Table of formation energy and mean nearest-neighbour distance for crystals that contain indium

For 12 crystals that contain indium, the table gives the formation energy and mean nearest-neighbour distance as calculated in MACE 0.3.16 at the MACE-MPA-0 level. Mean atomic masses need no calculation of the kind above. They are read off the chemical formula.

| crystal | structure | formation energy (eV/atom) | mean atomic mass (u) | mean nearest-neighbour distance (Å) |
|---|---|---|---|---|
| BaSr3Ta2In2O12 | I4mm | -2.7606 | 59.2 | 2.1764 |
| Ba2InOsO6 | Fm-3m | -2.0564 | 67.6 | 2.2045 |
| In2CuSnO6 | P-6m2 | -1.3795 | 50.8 | 2.0332 |
| Sc2GaInS6 | R3 | -1.1611 | 46.7 | 2.5008 |
| TaInSe2 | P-6m2 | -0.6614 | 113.4 | 2.6969 |
| InPd2Sb | Pmma | -0.4654 | 112.4 | 2.7636 |
| In3Ni2 | P-3m1 | -0.1681 | 92.4 | 2.6494 |
| TiIn | WC type | -0.0244 | 81.3 | 3.0012 |
| InCu2AgAu2 | I4mm | -0.0194 | 124.0 | 2.6992 |
| Al2In4B2Sb3As5 | Amm2 | -0.0048 | 79.7 | 2.4030 |
| In2Ag | P-3m1 | 0.0134 | 112.5 | 2.9507 |
| InBi | NiAs type | 0.0640 | 161.9 | 3.1704 |

The mean nearest-neighbour distance is largest for InBi, at 3.1704 Å, and smallest for In2CuSnO6, at 2.0332 Å. The mean atomic mass and the mean nearest-neighbour distance tend to rise together: a higher mean atomic mass usually comes with a larger mean nearest-neighbour distance. TaInSe2 and TiIn go against this tendency. TaInSe2 has the higher mean atomic mass (113.4 u against 81.3 u), yet its mean nearest-neighbour distance is smaller: 2.6969 Å against 3.0012 Å.